We calculate the Fermi velocity and mean nearest-neighbour distance of 9 crystals that contain ruthenium. We use RPBE and run the calculations in Quantum ESPRESSO. The table below shows the results. The formula fixes the mean atomic mass. The calculations do not produce it.

```
crystal  structure  mean Fermi velocity (×10⁵ m/s)  mean atomic mass (u)  mean nearest-neighbour distance (Å)
TaNi2Ru     P4/mmm                           2.359                 99.85                                 2.64
Al2RhRu     P4/mmm                           5.562                 64.49                                 2.61
NbRu     CsCl type                           3.077                 96.99                                 2.76
GaRu     CsCl type                           4.627                 85.40                                 2.64
CoRu     CsCl type                           2.986                 80.00                                 2.55
TaCo2Ru     P4/mmm                           3.099                 99.97                                 2.65
TaCu2Ru     P4/mmm                           3.387                102.28                                 2.63
IrRu3        P-6m2                           5.704                123.86                                 2.67
TiVMnRu       P4mm                           4.118                 63.70                                 2.57
```

As a rule, a higher mean atomic mass comes with a larger mean nearest-neighbour distance. The rule is a tendency, not a law. NbRu has a mean atomic mass of 96.99 u and a mean nearest-neighbour distance of 2.76 Å. TaCu2Ru has a higher mean atomic mass, 102.28 u. Its mean nearest-neighbour distance, 2.63 Å, is nonetheless smaller. This pair goes against the trend. CoRu shows the smallest mean nearest-neighbour distance, 2.55 Å. NbRu shows the largest, 2.76 Å.